**Longitudinal speed of sound, volume per atom, transverse speed of sound and shear modulus of crystals of two elements**

The table holds longitudinal speed of sound, volume per atom, transverse speed of sound and shear modulus for 10 crystals of two elements. The values come from optB86b-vdW calculations run in VASP.

```
crystal             longitudinal speed of sound (km/s)  volume per atom (Å³)  transverse speed of sound (km/s)  shear modulus (GPa)
ScIn3 (Cu3Au type)                                 3.6                 22.66                              1.84                   24
AlCo (CsCl type)                                   7.3                 11.40                              4.26                  113
ScN (zinc blende)                                  7.8                 14.43                              3.58                   43
MnCo (CsCl type)                                   6.5                 11.28                              3.59                  108
NiCu2 (fluorite)                                   4.2                 13.43                              1.00                    8
ZrGe (rock salt)                                   5.2                 20.37                              2.70                   49
CrN (I4/mmm)                                       8.6                  8.71                              4.82                  146
LiZn (Fd-3m)                                       4.4                 14.38                              2.54                   27
TaGe (rock salt)                                   4.5                 18.06                              2.31                   62
AlIr7 (Fm-3m)                                      5.5                 14.27                              3.14                  197
```

Shear modulus ranges from 8 GPa for NiCu2 to 197 GPa for AlIr7. The tendency is clear but not strict: a higher transverse speed of sound usually means a higher shear modulus. Compare AlCo with AlIr7: transverse speed of sound 4.26 km/s against 3.14 km/s, shear modulus 113 GPa against 197 GPa. The transverse speed of sound of AlCo is higher, yet its shear modulus is lower.